### How crystals of space group P1 that contain tellurium compare in lattice parameter c, volume per atom, lattice parameter b and density

Here are 7 crystals of space group P1 that contain tellurium, each with its lattice parameter c, volume per atom, lattice parameter b and density. The numbers come from calculations with r2SCAN+D3(BJ), run in the unnamed code.

| crystal | c (Å) | volume per atom (Å³) | b (Å) | density (g/cm³) |
|---|---|---|---|---|
| Ti3Te4S2 | 6.977 | 25.193 | 6.22 | 5.3 |
| Al3GaTe10 | 8.338 | 32.387 | 8.30 | 5.2 |
| AlGa3Te10 | 8.345 | 32.175 | 8.34 | 5.6 |
| MgZnCd2TeSe3 | 7.366 | 27.595 | 6.06 | 5.1 |
| AsTeS2 | 8.745 | 29.360 | 5.95 | 3.8 |
| BeCu2GeTeSe3 | 6.689 | 21.151 | 5.60 | 5.6 |
| BeCu2GeTe3Se | 6.967 | 23.759 | 5.80 | 5.9 |

The lattice parameter c is largest for AsTeS2 (8.745 Å) and smallest for BeCu2GeTeSe3 (6.689 Å). In most cases, the crystals with the larger volume per atom also show the larger lattice parameter c.

Al3GaTe10 and AsTeS2 go against this tendency. Al3GaTe10 has the larger volume per atom, 32.387 Å³ against 29.360 Å³. Yet its lattice parameter c is smaller, 8.338 Å against 8.745 Å. Split the table in two. The 3 crystals that contain selenium average 7.007 Å in lattice parameter c, and the remaining ones average 8.101 Å.